# A look at formation energy, density and mean nearest-neighbour distance in crystals of space group P-6m2 that contain sulfur

Using VASP and rev-vdW-DF2, we calculated the formation energy, density and mean nearest-neighbour distance for 8 crystals of space group P-6m2 that contain sulfur, and the table shows the results. Mean atomic masses need no calculations of this kind, since the formula fixes them.

| crystal | formation energy (eV/atom) | mean atomic mass (u) | density (g/cm³) | mean nearest-neighbour distance (Å) |
|---|---|---|---|---|
| WTeS | −0.43 | 114.50 | 8.9 | 2.5836 |
| Mo2Te3S | −0.39 | 101.13 | 7.2 | 2.6561 |
| TaWS4 | −1.07 | 82.17 | 7.3 | 2.4451 |
| NbMoSe2S2 | −0.95 | 68.49 | 5.7 | 2.5076 |
| NbWS4 | −1.08 | 67.50 | 6.0 | 2.4452 |
| VWS4 | −1.01 | 60.50 | 5.7 | 2.3834 |
| Nb3ReS8 | −1.02 | 60.12 | 5.3 | 2.4548 |
| Co2SeSO | −0.46 | 48.98 | 6.2 | 2.1826 |

There is a clear tendency here for a higher mean atomic mass to come with a larger mean nearest-neighbour distance. Not every crystal fits. TaWS4 has a mean atomic mass of 82.17 u and Nb3ReS8 one of 60.12 u, so the mean atomic mass of TaWS4 is higher. Yet the mean nearest-neighbour distance of TaWS4 is smaller: 2.4451 Å against 2.4548 Å. The series VWS4 2.3834 Å, NbWS4 2.4452 Å, TaWS4 2.4451 Å shows no steady trend in mean nearest-neighbour distance down the group.